### Calculated elastic constant C44 and minimum optical phonon frequency of crystals that contain aluminium

The elastic constant C44 and minimum optical phonon frequency of 11 crystals that contain aluminium are listed in the table below. All values were calculated at the PET-OMAD-S level with UPET 0.3.1.

| crystal | C44 (GPa) | min. optical phonon at Γ (cm⁻¹) |
|---|---|---|
| TiAlN2 (P-4m2) | 103 | 268.20 |
| YScAl2Ga4N8 (I-4m2) | 80 | 106.69 |
| Al3Mo2 (I4/mmm) | 77 | 135.09 |
| AlMoN2 (P4/mmm) | 49 | 143.96 |
| Al5As2P3 (R3m) | 35 | 54.01 |
| Al3Ga2In2Sb7 (I-4m2) | 31 | 32.20 |
| Al2InBiAs2 (P3m1) | 19 | 31.98 |
| AlGaIn4Sb6 (P3m1) | 18 | 23.26 |
| YAlRh3 (cubic perovskite) | 15 | -103.17 |
| Al3Co (P4/mmm) | 15 | 106.82 |
| LiAlPBr (R3m) | 2 | 52.93 |

The elastic constant C44 ranges from 2 GPa for LiAlPBr to 103 GPa for TiAlN2. A higher elastic constant C44 is generally accompanied by a higher minimum optical phonon frequency, although the trend is not strict. An exception is found for Al3Ga2In2Sb7 and Al3Co. The elastic constant C44 of Al3Ga2In2Sb7 is higher (31 GPa against 15 GPa), yet its minimum optical phonon frequency is lower (32.20 cm⁻¹ against 106.82 cm⁻¹). A mean elastic constant C44 of 77 GPa is obtained for the 3 crystals that contain nitrogen, and one of 26 GPa for the remaining crystals. Negative entries in the phonon frequency table are to be read as imaginary frequencies. Where they occur, the structure is not stable in this form.